Below are mean nearest-neighbour distance, band gap and surface energy of 7 films with (100) faces that contain sulfur. They come from PBEsol calculations run in Quantum ESPRESSO.

```
crystal         crystal structure    film  mean nearest-neighbour distance (Å)  band gap (eV)  surface energy (J/m²)
HfSiS(100)                 P4/nmm   3.5 Å                                 2.42          0.000                  1.228
VS2(100)                   rutile  11.3 Å                                 2.24          0.000                  0.542
BaFe2S2O(100)                Pmmn   7.7 Å                                 2.07          0.000                  0.502
MnTeS(100)                 Pca2_1   5.9 Å                                 2.36          0.000                  0.499
ZnCd2SeS2(100)              I-4m2   8.1 Å                                 2.41          1.499                  0.390
Pb3Se2S(100)                 Immm   8.5 Å                                 2.78          1.079                  0.360
AlPS4(100)                    I-4   5.5 Å                                 2.09          2.776                  0.037
```

Where the surface energy is higher, the band gap is usually smaller. ZnCd2SeS2(100) and Pb3Se2S(100) go against the tendency. The surface energy is higher for ZnCd2SeS2(100), at 0.390 J/m² against 0.360 J/m². Its band gap is still larger, at 1.499 eV against 1.079 eV. HfSiS(100) has the highest surface energy in the table, at 1.228 J/m². AlPS4(100) has the lowest, at 0.037 J/m².